For 10 crystals that contain oxygen, the band gaps were calculated with MS0. The program used was VASP 6.6.1. The table below shows the results. The crystal structures were relaxed beforehand with a different method, r2SCAN. The mean atomic mass in the table is not a result of the calculations. It follows directly from the chemical formula.

```
crystal             mean atomic mass (u)  band gap (eV)
LiAlO2 (P4_12_12)                   16.5            5.5
NaAlO2 (P4_12_12)                   20.5            4.4
CaO (rock salt)                     28.0            4.4
MgZnO2 (Pmc2_1)                     30.4            2.5
CaNi4O8 (R-3m)                      31.0            0.2
Sr2AlO4 (I4/mmm)                    38.0            0.0
NiWO4 (P2/c)                        51.1            1.7
La2CuO4 (I4/mmm)                    57.9            0.0
CdO (rock salt)                     64.2            0.0
BaSrCa2Sb2O (I4mm)                  80.7            1.0
```

- The mean band gap is 3.3 eV for the 3 crystals that contain aluminium and 1.4 eV for the crystals that do not.
- As a rule of thumb for this table, the larger the band gap, the lower the mean atomic mass. Not every pair of crystals follows it.
- The tendency does not hold for BaSrCa2Sb2O and Sr2AlO4. For BaSrCa2Sb2O, the band gap is 1.0 eV and the mean atomic mass is 80.7 u. For Sr2AlO4, they are 0.0 eV and 38.0 u. So BaSrCa2Sb2O has the larger band gap but the higher mean atomic mass.